# Computed minimum optical phonon frequency and mean nearest-neighbour distance across crystals that contain selenium

The table below lists the minimum optical phonon frequency and mean nearest-neighbour distance of 9 crystals that contain selenium, calculated with PET-OMAD-S in UPET.

\begin{tabular}{lrr}
\hline
crystal & min. optical phonon at Γ (cm⁻¹) & mean nearest-neighbour distance (Å) \\
\hline
Zn3HgSe2S2 (P3m1) & 27.8 & 2.398 \\
ZnCd3Sn2Se5S (P3m1) & -30.8 & 2.622 \\
LiAuSe (P4/mmm) & -128.0 & 2.482 \\
Cd3TeSe2 (P-3m1) & 41.8 & 2.852 \\
ZnPbSe2 (I4/mcm) & -39.2 & 2.664 \\
Sn6Te3Se2S (C2/m) & 18.6 & 2.975 \\
Sn2Se3S (Fmm2) & -89.2 & 2.564 \\
VSe (WC type) & 299.0 & 2.479 \\
Zn2InAuSe4 (I-42m) & 10.2 & 2.490 \\
\hline
\end{tabular}

There is no evident trend linking minimum optical phonon frequency to mean nearest-neighbour distance in the data below. Close in mean nearest-neighbour distance (2.479 Å vs. 2.490 Å), VSe and Zn2InAuSe4 still differ clearly in minimum optical phonon frequency: 299.0 cm⁻¹ against 10.2 cm⁻¹. Of all entries, Sn6Te3Se2S has the largest mean nearest-neighbour distance at 2.975 Å, while Zn3HgSe2S2 has the smallest at 2.398 Å. In the table below, a negative phonon frequency stands for an imaginary one, and its presence indicates that the structure is unstable as given.